We consider 12 crystals of space group I-4m2. Their density, minimum direct gap and mean nearest-neighbour distance were calculated at the TPSS level with VASP 6.6.1 and are listed in the table. The mean atomic mass is given for reference and follows from the formula, not from the calculations.

| crystal | density (g/cm³) | mean atomic mass (u) | minimum direct gap (eV) | mean nearest-neighbour distance (Å) |
|---|---|---|---|---|
| Si5Ge | 2.8 | 35.5 | 0.66 | 2.372 |
| Al2InSb3 | 4.7 | 89.0 | 0.87 | 2.720 |
| AlGa2As3 | 4.7 | 65.2 | 0.92 | 2.471 |
| NbSi2BiO8 | 5.7 | 40.5 | 0.98 | 1.745 |
| Si2BiSbO8 | 6.0 | 42.9 | 1.00 | 1.753 |
| Al2Ga3As5 | 4.5 | 63.8 | 1.02 | 2.471 |
| Al2InAs3 | 4.3 | 65.6 | 1.13 | 2.507 |
| HgPb4S5 | 5.7 | 119.0 | 1.21 | 2.802 |
| AlGa2As2P | 4.3 | 57.9 | 1.38 | 2.428 |
| TaSi2BiO8 | 6.8 | 47.8 | 1.71 | 1.743 |
| Al2InP3 | 3.2 | 43.6 | 1.88 | 2.413 |
| Ga3B2N5 | 5.5 | 30.1 | 2.74 | 1.767 |

The values of the mean nearest-neighbour distance span a range between TaSi2BiO8, at 1.743 Å, and HgPb4S5, at 2.802 Å. A higher mean atomic mass is mostly accompanied by a larger mean nearest-neighbour distance in this set, though not in every case. An example that departs from the trend is TaSi2BiO8. Its mean atomic mass of 47.8 u lies above the 35.5 u of Si5Ge, yet its mean nearest-neighbour distance is smaller: 1.743 Å against 2.372 Å.